The table below lists the maximum gap near the Fermi level and defect formation energy of 6 point defects in crystals that contain thallium, all calculated with PBE in VASP 6.6.1.

| crystal | crystal structure | defect | max. gap near the Fermi level (eV) | defect formation energy (eV) |
|---|---|---|---|---|
| KTlI2 | P4/mmm | K-on-Tl antisite, cell of 32 atoms | 2.64 | -1.6 |
| TlCl | rock salt | Tl vacancy, cell of 31 atoms | 2.55 | 0.2 |
| NbTl3Se2S2 | Fmm2 | S vacancy, cell of 31 atoms | 0.67 | 3.6 |
| Tl3AsSe2S | Cm | As vacancy, cell of 27 atoms | 0.65 | 1.7 |
| Tl2SnAs2S6 | P-3 | S vacancy, cell of 32 atoms | 0.49 | 1.1 |
| GaTlSeS | – | S-on-Se antisite, sheet, cell of 36 atoms | 0.48 | 0.0 |

A first guess might be that defect formation energy and maximum gap near the Fermi level go together, but in this table they show no clear relation. Looking down the column, the S vacancy in NbTl3Se2S2 has the highest defect formation energy in the table (3.6 eV), while the K-on-Tl antisite in KTlI2 has the lowest (-1.6 eV). On average, the defect formation energy is 1.8 eV for the 3 crystals that contain selenium and -0.1 eV for the remaining ones.